### Results for crystals that contain copper, volume per atom and density

For 8 crystals that contain copper, I calculated volume per atom and density with PBEsol+D3(BJ)+ATM in GPAW 26.7.0, and the table collects them. Unlike the other columns, the mean atomic mass follows from the formula alone.

```
crystal     structure  volume per atom (Å³)  density (g/cm³)  mean atomic mass (u)
Al3Cu          P4/mmm                 14.27              4.2                    36
Cu3Ge           P-6m2                 12.46              8.8                    66
CuAu           P4/mmm                 14.06             15.4                   130
Al2Cu          I4/mcm                 14.02              4.6                    39
CuCl2          P4/mmm                 23.94              3.1                    45
Al3Cu      Cu3Au type                 14.30              4.2                    36
Cu3Pd      Cu3Au type                 11.98             10.3                    74
Al2Cu    antifluorite                 15.29              4.3                    39
```

CuCl2 has the largest volume per atom here (23.94 Å³), and Cu3Pd the smallest (11.98 Å³). There is a tendency for volume per atom and density to move in opposite directions: where the volume per atom is larger, the density is usually lower. Compare CuAu with Cu3Ge: CuAu has the larger volume per atom, 14.06 Å³ against 12.46 Å³, while its density of 15.4 g/cm³ is higher than the 8.8 g/cm³ of Cu3Ge. Density is mean atomic mass over volume per atom. For CuAu the mass is 130 u, for Cu3Ge it is 66 u, and this gap is large enough that CuAu is the denser crystal despite its larger volume per atom.